## Transverse speed of sound, Poisson's ratio and longitudinal speed of sound for a set of crystals that contain vanadium

Calculations with PET-OMat-S in UPET provided the transverse speed of sound, Poisson's ratio and longitudinal speed of sound of 11 crystals that contain vanadium, which are summarized in the table below.

```
crystal           transverse speed of sound (km/s)  Poisson's ratio  longitudinal speed of sound (km/s)
TiVCN (P3m1)                                 5.508           0.2497                                9.54
Mg4VN4 (P-43m)                               4.992           0.2504                                8.65
VO2 (P2_1/c)                                 4.540           0.3023                                8.53
HfTi2VN4 (P2/m)                              4.301           0.2627                                7.58
Ta2VC3 (Immm)                                3.863           0.2528                                6.72
Zr3VRuMoSi3 (Pm)                             3.478           0.2857                                6.35
Ta2VMoP4 (Pm)                                3.326           0.2566                                5.81
VRu (Imma)                                   3.282           0.3126                                6.28
TaVFe2O8 (Amm2)                              2.966           0.2663                                5.26
Sc7V (P-6m2)                                 2.497           0.3358                                5.02
VAu4O4 (I-42m)                               1.431           0.3922                                3.40
```

The highest Poisson's ratio in the table belongs to VAu4O4, at 0.3922, and the lowest to TiVCN, at 0.2497. The Poisson's ratio and the transverse speed of sound tend to move in opposite directions: a higher Poisson's ratio usually comes with a lower transverse speed of sound. An exception is found in VO2 and Ta2VMoP4. The Poisson's ratio is 0.3023 for VO2 and 0.2566 for Ta2VMoP4, so VO2 has the higher Poisson's ratio, while its transverse speed of sound, 4.540 km/s, is higher than that of Ta2VMoP4, 3.326 km/s.